Overview of volume per atom, Young's modulus, Debye temperature and Poisson's ratio in crystals of space group P-6m2

This table lists the volume per atom, Young's modulus, Debye temperature and Poisson's ratio of 13 crystals of space group P-6m2, as calculated with MACE-MPA-0 in MACE.

| crystal | volume per atom (Å³) | Young's modulus (GPa) | elastic Debye temperature (K) | Poisson's ratio |
|---|---|---|---|---|
| TaNb5N6 | 10.86 | 466.2 | 664 | 0.28 |
| NbCrMo2N4 | 9.89 | 456.6 | 714 | 0.30 |
| CaZnCu4 | 15.77 | 92.7 | 315 | 0.30 |
| CaCdAsBr | 31.17 | 22.4 | 149 | 0.40 |
| Sc2GaN3 | 12.78 | 179.3 | 566 | 0.30 |
| Mn2CoCuGe2 | 13.21 | 140.9 | 368 | 0.30 |
| HfTaNi6 | 12.62 | 230.8 | 392 | 0.31 |
| Sc2AlInO6 | 12.06 | 168.5 | 546 | 0.33 |
| TiCo4Ge | 11.92 | 135.6 | 358 | 0.39 |
| AlCu6Rh | 12.57 | 118.1 | 327 | 0.36 |
| LuSc2AlO6 | 12.16 | 172.1 | 509 | 0.32 |
| Pd4Bi3Sb | 22.69 | 65.9 | 177 | 0.37 |
| Ti2TaN3 | 10.20 | 349.8 | 603 | 0.31 |

As a rule, a larger volume per atom goes with a lower Debye temperature in this table, though not in every case. Sc2GaN3 and TiCo4Ge go against this tendency. The volume per atom of Sc2GaN3 is larger (12.78 Å³ against 11.92 Å³), but its Debye temperature is higher (566 K against 358 K). The volume per atom of Sc2GaN3 is 12.78 Å³, close to the 12.57 Å³ of AlCu6Rh, yet the Debye temperature is 566 K against 327 K.